# The maximum atomic spin moment and maximum gap near the Fermi level of nitrogen-doped crystals from calculations

This table gives calculated maximum atomic spin moment and maximum gap near the Fermi level for 9 nitrogen-doped crystals. All values come from PBEsol calculations that we run in VASP 6.6.1. We first relax all structures with PBE and then carry out the calculations on them.

| crystal | crystal structure | defect | max. spin moment of an atom (μB) | max. gap near the Fermi level (eV) |
|---|---|---|---|---|
| Na2TaNbO6 | R3 | N-doped, cell of 30 atoms | 0.5 | 1.6 |
| Nb2O5 | C2/c | N-doped, cell of 28 atoms | 0.5 | 1.4 |
| LaTaO4 | Cmc2_1 | N-doped, cell of 24 atoms | 0.5 | 2.1 |
| Ba2ZrSnO6 | Fm-3m | N-doped, cell of 40 atoms | 0.5 | 2.9 |
| Sc2GaInO6 | Cm | N-doped, cell of 30 atoms | 0.6 | 1.4 |
| SnSiO4 | C222_1 | N-doped, cell of 24 atoms | 0.6 | 1.4 |
| GeO2 | P4_2/mnm | N-doped, cell of 24 atoms | 0.6 | 0.6 |
| Li2PdO2 | Immm | N-doped, cell of 45 atoms | 0.3 | 0.5 |
| ZnSiO3 | C2/m | N-doped, cell of 30 atoms | 0.5 | 1.6 |

Of all the crystals here, N-doped Ba2ZrSnO6 shows the largest maximum gap near the Fermi level, at 2.9 eV, while N-doped Li2PdO2 shows the smallest maximum gap near the Fermi level, at 0.5 eV. We find no clear connection between the maximum atomic spin moment and the maximum gap near the Fermi level of these crystals.